# Table of densities of states near the Fermi level for crystals that contain boron

For 12 crystals that contain boron, we calculated the densities of states near the Fermi level with HSE06, using the unnamed code, and gathered the results in the table. The atomic positions and cell shapes come from an earlier relaxation with r2SCAN. Unlike the other properties, the mean atomic mass needs no calculation beyond simple arithmetic, since it comes straight from the formula.

```
crystal           DOS within 0.2 eV of the Fermi level (states/eV per atom)  mean atomic mass (u)
BP (rock salt)                                                         0.33                    21
VB2 (P6/mmm)                                                           0.31                    24
V3B2 (P4/mbm)                                                          0.25                    35
CaPt6B2 (P6/mmm)                                                       0.23                   137
YPt6B2 (P6/mmm)                                                        0.23                   142
SrPt6B2 (P6/mmm)                                                       0.21                   142
MgB2 (P6/mmm)                                                          0.20                    15
ZrCoBC (P4/nmm)                                                        0.17                    43
TiB2 (P6/mmm)                                                          0.12                    23
ZrB2 (P6/mmm)                                                          0.10                    38
HfB2 (P6/mmm)                                                          0.09                    67
AlB3As2P2 (R3m)                                                        0.06                    34
```

In this table, mean atomic mass and density of states near the Fermi level show no clear connection.